# Crystals of three elements and their calculated band gaps

We take 12 crystals of three elements and compare their band gaps, calculated with RPBE using GPAW. The crystal structures were relaxed beforehand with PBEsol, a different method from the one used here. Mean atomic mass is read off the composition, so it is not a result of the runs.

| crystal | band gap (eV) | mean atomic mass (u) |
|---|---|---|
| TiSi3O8 (P3m1) | 4.33 | 22 |
| Si3Ge3N8 (P-6) | 3.34 | 30 |
| TiSn3O8 (Cmmm) | 1.77 | 44 |
| Ge2SnN4 (P2_1/m) | 1.24 | 46 |
| ZnCd2Te3 (Cmc2_1) | 1.04 | 112 |
| RuSbS (P2_1/c) | 0.98 | 85 |
| GaInN2 (Cm) | 0.57 | 53 |
| VAgTe2 (R-3m) | 0.00 | 104 |
| CuIrW2 (Pmm2) | 0.00 | 156 |
| ZrHfC2 (Fd-3m) | 0.00 | 73 |
| TiTaSi2 (Pmm2) | 0.00 | 71 |
| HfNbO4 (P-4m2) | 0.00 | 56 |

Split the table: the 3 crystals that contain silicon average 2.56 eV in band gap, the remaining ones 0.62 eV. A larger band gap usually comes with a lower mean atomic mass here, with some exceptions. Compare ZnCd2Te3 and HfNbO4. The band gap of ZnCd2Te3 is larger (1.04 eV against 0.00 eV), but its mean atomic mass is higher (112 u against 56 u).